## Calculated volume per atom and degree of spin polarisation near the Fermi level of crystals of space group P4/mmm that contain oxygen

The table lists volume per atom and degree of spin polarisation near the Fermi level for 10 crystals of space group P4/mmm that contain oxygen, calculated with PBEsol in Quantum ESPRESSO 7.5.

| crystal | volume per atom (Å³) | degree of spin polarisation (%) |
|---|---|---|
| MgFeO2 | 9.8 | 58 |
| ZnFeO2 | 9.9 | 56 |
| Sr2VCoO6 | 10.9 | 57 |
| Ca2TiVO6 | 11.0 | 32 |
| Sr2TiCoO6 | 11.1 | 88 |
| TiVPb2O6 | 11.7 | 57 |
| La2GaRuO6 | 11.8 | 17 |
| La2VPtO6 | 12.4 | 72 |
| Sr2ZrVO6 | 12.7 | 86 |
| Sr2Ir2O5 | 13.4 | 24 |

With 13.4 Å³, Sr2Ir2O5 tops the table in volume per atom. At the bottom is MgFeO2, with 9.8 Å³. Across these crystals, the volume per atom says little about the degree of spin polarisation near the Fermi level. With almost equal volumes per atom of 11.0 Å³ and 11.1 Å³, Ca2TiVO6 and Sr2TiCoO6 still differ clearly in degree of spin polarisation near the Fermi level: 32 % against 88 %.